# Calculated density and elastic constant C13 of crystals of space group P4/mmm that contain iridium

The table that follows gathers 12 crystals of space group P4/mmm that contain iridium together with their density and elastic constant C13. The values are not measured but calculated, with r2SCAN as implemented in the unnamed code.

| crystal | density (g/cm³) | C13 (GPa) |
|---|---|---|
| NiIr3 | 19.8 | 243.79 |
| IrRu | 17.6 | 234.46 |
| AlIr2W | 17.5 | 202.37 |
| Al4GaIr5 | 14.0 | 192.42 |
| Ta2IrW | 18.6 | 190.62 |
| TaAlIr2 | 16.8 | 186.79 |
| TiAlIr2 | 13.4 | 174.65 |
| NbCu2Ir | 12.3 | 173.43 |
| Cu2AgIr | 13.2 | 173.15 |
| AgIr2W | 18.2 | 168.67 |
| Al2CuIr | 9.8 | 151.21 |
| NbAl2Ir | 9.3 | 139.80 |

There is a tendency, though not a strict one, for the elastic constant C13 to increase with the density. I note an exception in AgIr2W and Al4GaIr5. Although AgIr2W has a higher density (18.2 g/cm³) than Al4GaIr5 (14.0 g/cm³), its elastic constant C13 of 168.67 GPa is lower than the 192.42 GPa found for Al4GaIr5.